Point defects in crystals that contain tantalum: substitution energy and density of states near the Fermi level

The table lists the substitution energy and density of states near the Fermi level of 11 point defects in crystals that contain tantalum, calculated with PBEsol in SIESTA.

| crystal | crystal structure | defect | substitution energy (eV) | DOS within 0.4 eV of the Fermi level (states/eV per atom) |
|---|---|---|---|---|
| TaNbAl6 | C2/m | Zn-doped, cell of 24 atoms | 0.3 | 0.20 |
| TiTaAl4 | Amm2 | Sn-doped, cell of 36 atoms | 1.0 | 0.45 |
| TaVC2 | R-3m | Mo-doped, cell of 28 atoms | 1.4 | 0.41 |
| Ta3NbS8 | – | As-doped, sheet, cell of 36 atoms | 2.4 | 0.59 |
| ScTaN2 | P6_3/mmc | Sb-doped, cell of 32 atoms | 8.4 | 0.05 |
| Ta4N5 | I4/m | O-doped, cell of 36 atoms | -1.1 | 0.21 |
| CaTaFe4 | F-43m | Hf-doped, cell of 24 atoms | -0.6 | 0.76 |
| HfTaNb2C4 | P4/mmm | Sn-doped, cell of 32 atoms | 5.7 | 0.31 |
| TaNb2C3 | P2/m | W-doped, cell of 24 atoms | 1.7 | 0.35 |
| TaSn3Se8 | – | Nb-doped, sheet, cell of 24 atoms | -1.4 | 0.33 |
| TaWMo2 | Heusler | Hf-doped, cell of 32 atoms | 0.5 | 0.51 |

The data show no evident relation between the density of states near the Fermi level and the substitution energy. Hf-doped CaTaFe4 has the highest density of states near the Fermi level (0.76 states/eV per atom), while Sb-doped ScTaN2 has the lowest density of states near the Fermi level (0.05 states/eV per atom).

Defect energies are for neutral defects, with atoms exchanged with the pure elements.